Table of calculated density and lattice parameter a: crystals of space group R-3m that contain nitrogen

Calculations with TPSS in VASP were carried out for 14 crystals of space group R-3m that contain nitrogen. The resulting density and lattice parameter a are summarized in the table.

```
crystal	density (g/cm³)	a (Å)
ZnSiN2	5.8	2.8290
ZnGeN2	7.1	2.9719
Sc3BN4	4.2	3.0724
InAlN2	6.6	3.0906
ScGaN2	5.6	3.1320
GaInN2	7.9	3.1606
ZnSnN2	7.7	3.1925
YAlN2	5.2	3.2159
YSc2GaN4	5.4	3.2384
ScInN2	6.4	3.2758
YGaN2	6.4	3.3040
YSc2InN4	5.8	3.3055
YScN2	5.1	3.3315
YInN2	7.0	3.4344
```

The density and the lattice parameter a do not appear to be related in any systematic way here.